Computed ionisation energy, minimum direct gap and electron affinity for a set of films that contain germanium

This section collects the ionisation energy, minimum direct gap and electron affinity of 10 films that contain germanium. Every value was obtained from HSE06@PBE calculations carried out in GPAW. The crystal structures used here had been relaxed beforehand with PBE.

| crystal | crystal structure | film | ionisation energy (eV) | minimum direct gap (eV) | electron affinity (eV) |
|---|---|---|---|---|---|
| CaGaGeH(11-20) | P3m1 | 8.3 Å | 4.30 | 1.2 | 3.23 |
| Mg2Ge(111) | antifluorite | 7.4 Å | 3.64 | 1.2 | 2.49 |
| SiGe(110) | zinc blende | 21.8 Å, H-capped | 4.80 | 1.5 | 3.41 |
| SiGe5(010) | Imm2 | 6.0 Å, H-capped | 5.09 | 2.1 | 3.22 |
| Si2GeN4(010) | P2_1/m | 6.0 Å | 7.03 | 2.8 | 4.23 |
| ZnGeN2(010) | Pna2_1 | 6.5 Å | 6.89 | 2.9 | 4.14 |
| GeSnO4(010) | P2_1/c | 7.0 Å | 9.38 | 3.2 | 6.20 |
| SiGeN2O(100) | P2_1 | 14.5 Å | 7.76 | 4.4 | 3.51 |
| Ga2Ge2O7(001) | C2/c | 4.6 Å | 8.26 | 4.5 | 3.78 |
| HfGeO4(100) | I-4m2 | 3.9 Å | 9.12 | 4.9 | 4.37 |

The electron affinity and the ionisation energy broadly rise together. Where the electron affinity is larger, the ionisation energy is usually higher too. A counterexample is provided by Si2GeN4(010), whose electron affinity of 4.23 eV is larger than the 3.78 eV of Ga2Ge2O7(001), while its ionisation energy of 7.03 eV is lower than that of Ga2Ge2O7(001), which is 8.26 eV. Taking the 4 crystals that contain oxygen as one group, their mean electron affinity comes to 4.46 eV, against 3.45 eV for all other crystals in the table. Of the crystals listed, GeSnO4(010) has the largest electron affinity (6.20 eV), while the smallest electron affinity belongs to Mg2Ge(111) (2.49 eV).